Computed band gap, formation energy and Poisson's ratio for crystals that contain germanium

Here we report calculated band gap, formation energy and Poisson's ratio for 9 crystals that contain germanium. All values come from r2SCAN calculations run in VASP.

```
crystal               band gap (eV)  formation energy (eV/atom)  Poisson's ratio
Mg2GeO4 (I-42d)                 3.9                      -2.527             0.33
Mg4GeSn (P4/mmm)                0.2                      -0.270             0.18
Mg8Si3Ge (Pm-3m)                0.3                      -0.239             0.16
BeCdGe2As4 (I-4)                0.6                      -0.163             0.25
Sc2FeGe2Sn4 (I4/mmm)            0.0                      -0.083             0.33
GeSn (zinc blende)              0.0                       0.030             0.23
GeSn (Pmma)                     0.0                       0.071             0.24
Cu2Ge (antifluorite)            0.0                       0.149             0.40
Ge5C3 (P-43m)                   0.0                       0.569             0.19
```

We find no clear relation between the formation energy and the Poisson's ratio in this table. Looking at the Poisson's ratio, the largest value belongs to Cu2Ge (0.40) and the smallest to Mg8Si3Ge (0.16).